Effective hole mass, effective electron mass and minimum direct gap of crystals of three elements

The following values of effective hole mass, effective electron mass and minimum direct gap were obtained by calculation for 10 crystals of three elements. All calculations used mBJ as implemented in VASP. Structural relaxation had been carried out earlier with PBE, not with the method of these calculations.

| crystal | structure | hole mass (mₑ) | electron mass (mₑ) | minimum direct gap (eV) |
|---|---|---|---|---|
| Al3InO6 | Cm | 3.422 | 0.421 | 5.12 |
| MgSiO3 | Ibam | 2.946 | 0.562 | 7.50 |
| K2LiSb | Cmcm | 2.276 | 0.266 | 1.97 |
| Al5AgSe8 | F-43m | 0.955 | 0.164 | 1.00 |
| Si3Ge3N8 | Imm2 | 0.858 | 0.390 | 3.40 |
| AlGaS3 | R3c | 0.749 | 0.266 | 2.52 |
| TiSiC2 | P6_3mc | 0.655 | 0.425 | 1.30 |
| NaLiTe2 | P6_3/mmc | 0.579 | 0.278 | 0.49 |
| GaInN2 | R3m | 0.411 | 0.138 | 1.04 |
| In6P5N | C222 | 0.214 | 0.090 | 0.81 |

In general, the minimum direct gap is larger where the effective hole mass is larger. One departure from this concerns K2LiSb and Si3Ge3N8. Although the effective hole mass of K2LiSb is larger, at 2.276 mₑ against 0.858 mₑ, its minimum direct gap is smaller, at 1.97 eV against 3.40 eV. The minimum direct gap ranges from 0.49 eV for NaLiTe2 to 7.50 eV for MgSiO3.